**Crystals that contain magnesium: minimum direct gaps**

The numbers below are calculated, not measured. They give minimum direct gaps for 8 crystals that contain magnesium, from HSE06 runs in VASP. Before these runs, the structures were relaxed with a different method, r2SCAN. The mean atomic mass column comes straight from the formula, not from the calculations.

| crystal | structure | mean atomic mass (u) | minimum direct gap (eV) |
|---|---|---|---|
| MgZn2HgTe4 | P-4m2 | 108.3 | 1.57 |
| MgZn3Te4 | P3m1 | 91.4 | 2.26 |
| MgTe | wurtzite | 76.0 | 3.24 |
| MgZnCd2S4 | R3m | 55.3 | 2.68 |
| BaMg2P2 | P-3m1 | 49.6 | 2.51 |
| MgMoN2 | P6_3/mmc | 37.1 | 2.39 |
| MgVAsO6 | Cm | 27.4 | 3.90 |
| Mg2TiSiO6 | R3 | 22.1 | 5.26 |

If you sort by minimum direct gap, the mean atomic mass mostly drops as you go. A larger minimum direct gap tends to mean a lower mean atomic mass. It doesn't hold for every pair. MgTe has a minimum direct gap of 3.24 eV and MgMoN2 one of 2.39 eV. Still, the mean atomic mass of MgTe (76.0 u) is higher than that of MgMoN2 (37.1 u). The 3 crystals that contain zinc have a mean minimum direct gap of 2.17 eV. The others average 3.46 eV.